This table gives 13 films that contain oxygen and their mean nearest-neighbour distance, minimum direct gap and electron affinity. All values come from PBEsol calculations run in VASP.

| crystal | crystal structure | film | mean nearest-neighbour distance (Å) | minimum direct gap (eV) | electron affinity (eV) |
|---|---|---|---|---|---|
| Ba2ZnO3(001) | C2/c | 6.2 Å | 2.133 | 2.2 | 1.9 |
| ZrSiO4(110) | I4_1/amd | 9.4 Å | 1.721 | 4.4 | 3.6 |
| MgSiO3(100) | Pnma | 9.9 Å | 1.791 | 3.6 | 2.9 |
| ZrTiO4(100) | C2/m | 5.1 Å | 1.959 | 2.5 | 3.6 |
| Al2O3(11-20) | R-3 | 7.2 Å | 1.808 | 3.6 | 3.7 |
| ZrHfO4(010) | Pmmn | 7.1 Å | 2.006 | 3.5 | 2.4 |
| TiO2(100) | I4_1/amd | 5.7 Å | 1.856 | 2.6 | 4.7 |
| LaLuO3(001) | Pnma | 11.6 Å | 2.202 | 3.1 | 1.9 |
| ScGaO3(100) | C2/m | 12.5 Å | 1.884 | 3.5 | 3.0 |
| Ga2InCuO4(11-20) | P-6m2 | 4.5 Å | 1.892 | 0.5 | 4.2 |
| CO2(0001) | P3_221 | 7.7 Å | 1.334 | 5.5 | 3.9 |
| In2O3(010) | Pbcn | 8.3 Å | 2.108 | 0.4 | 6.0 |
| Sr2PdO3(001) | Immm | 12.7 Å | 2.167 | 0.5 | 2.5 |

Among these crystals, the mean nearest-neighbour distance is largest for LaLuO3(001) and smallest for CO2(0001). The values are 2.202 Å and 1.334 Å. The mean nearest-neighbour distance and the minimum direct gap tend to move in opposite directions. A larger mean nearest-neighbour distance usually goes with a smaller minimum direct gap. Compare LaLuO3(001) and Ga2InCuO4(11-20). The mean nearest-neighbour distance is 2.202 Å for LaLuO3(001) and 1.892 Å for Ga2InCuO4(11-20). The minimum direct gap is 3.1 eV for LaLuO3(001) and 0.5 eV for Ga2InCuO4(11-20). So LaLuO3(001) has the larger mean nearest-neighbour distance but the larger minimum direct gap. ZrHfO4(010) and TiO2(100) likewise depart from the pattern. Although ZrHfO4(010) has a larger mean nearest-neighbour distance (2.006 Å versus 1.856 Å), its minimum direct gap is larger (3.5 eV versus 2.6 eV). ScGaO3(100) and Ga2InCuO4(11-20) show how the minimum direct gap can differ at a similar mean nearest-neighbour distance. The mean nearest-neighbour distance is 1.884 Å and 1.892 Å. The minimum direct gap is 3.5 eV and 0.5 eV.